**Ionisation energy, band gap and electron affinity of films that contain gallium**

The table below lists the ionisation energy, band gap and electron affinity of 13 films that contain gallium, as calculated with SCAN in GPAW 26.7.0. A prior relaxation with PBEsol provided the crystal structures on which these calculations are based.

```
crystal           crystal structure                    film  ionisation energy (eV)  band gap (eV)  electron affinity (eV)
LiGaGe(11-20)                P6_3mc                   4.2 Å                   3.708           0.20                    3.51
GaTlAsP(11-20)                  R3m                   6.2 Å                   5.208           0.55                    4.66
Ga2InN3(10-10)                    –  8 Å, In at the surface                   4.970           0.55                    4.42
GaBAs2(11-20)                   R3m                   7.4 Å                   5.237           0.84                    4.39
GaIn2As3(100)                 I-4m2                   8.4 Å                   5.053           1.08                    3.97
AlGaInAs3(100)                 Imm2                   8.2 Å                   5.209           1.19                    4.02
GaAs(110)               zinc blende                   8.0 Å                   5.176           1.19                    3.99
GaP(110)                zinc blende                   9.6 Å                   5.595           1.20                    4.39
GaBP2(11-20)                   P3m1                   3.5 Å                   5.820           1.47                    4.35
AlGa2P3(100)                   Imm2                   7.7 Å                   5.789           1.55                    4.24
Al2GaAs3(11-20)                P3m1                   4.0 Å                   5.724           2.02                    3.71
Al2GaAsP2(11-20)               P3m1                   3.9 Å                   5.992           2.27                    3.72
GaAlN2(11-20)                  P3m1                   9.4 Å                   6.098           2.82                    3.28
```

Across the table, crystals with a larger band gap mostly have a higher ionisation energy as well, although the link is not strict. The tendency does not hold for GaAs(110) and GaBAs2(11-20). Here the crystal with the larger band gap is GaAs(110) (1.19 eV against 0.84 eV), but the ionisation energy of GaAs(110) (5.176 eV) is lower than that of GaBAs2(11-20) (5.237 eV). The comparison of GaIn2As3(100) with GaTlAsP(11-20) gives another exception. Although the band gap of GaIn2As3(100) is larger at 1.08 eV, against 0.55 eV for GaTlAsP(11-20), its ionisation energy of 5.053 eV is lower than the 5.208 eV found for GaTlAsP(11-20). If the crystals that contain aluminium are taken separately, their 5 values of band gap average 1.97 eV, whereas the others average 0.89 eV.